## Ionisation energy, minimum direct gap and mean nearest-neighbour distance across films with (100) faces

For each of 11 films with (100) faces, we calculated the ionisation energy, minimum direct gap and mean nearest-neighbour distance with PBEsol+D3(BJ), using SIESTA.

| crystal | crystal structure | film | ionisation energy (eV) | minimum direct gap (eV) | mean nearest-neighbour distance (Å) |
|---|---|---|---|---|---|
| AlIn2Sb3(100) | I-4m2 | 9.2 Å | 4.51 | 0.9 | 2.7412 |
| In2PBr(100) | Pmn2_1 | 6.2 Å | 4.66 | 0.6 | 2.7176 |
| Cd2TeSe(100) | Pmn2_1 | 4.4 Å | 5.79 | 2.4 | 2.6378 |
| Zn3SeS2(100) | Imm2 | 9.6 Å | 6.02 | 2.5 | 2.3136 |
| La3Ga3Se2O7(100) | – | 8 Å, Se at the surface | 5.82 | 0.9 | 2.1086 |
| La3Ga3S2O7(100) | – | 8 Å, S at the surface | 6.35 | 1.6 | 2.0899 |
| ZnHgF4(100) | Cmmm | 7.0 Å | 8.23 | 2.2 | 2.0889 |
| LaGaO3(100) | – | 8 Å, O at the surface | 6.14 | 2.5 | 2.0297 |
| ZnCdO2(100) | Pmn2_1 | 10.2 Å | 5.61 | 0.9 | 1.9926 |
| ZnO(100) | P4_2/mnm | 5.5 Å | 5.54 | 1.7 | 1.8734 |
| Si3GeO8(100) | Cmmm | 9.1 Å | 7.72 | 2.7 | 1.7526 |

Of all the crystals in the table, ZnHgF4(100) has the highest ionisation energy (8.23 eV) and AlIn2Sb3(100) has the lowest ionisation energy (4.51 eV). There is a general trend for the minimum direct gap and the ionisation energy to rise together, although it does not hold for every crystal. The trend has exceptions. Cd2TeSe(100) has a larger minimum direct gap than La3Ga3S2O7(100) (2.4 eV against 1.6 eV), yet its ionisation energy, 5.79 eV, is lower than that of La3Ga3S2O7(100), 6.35 eV.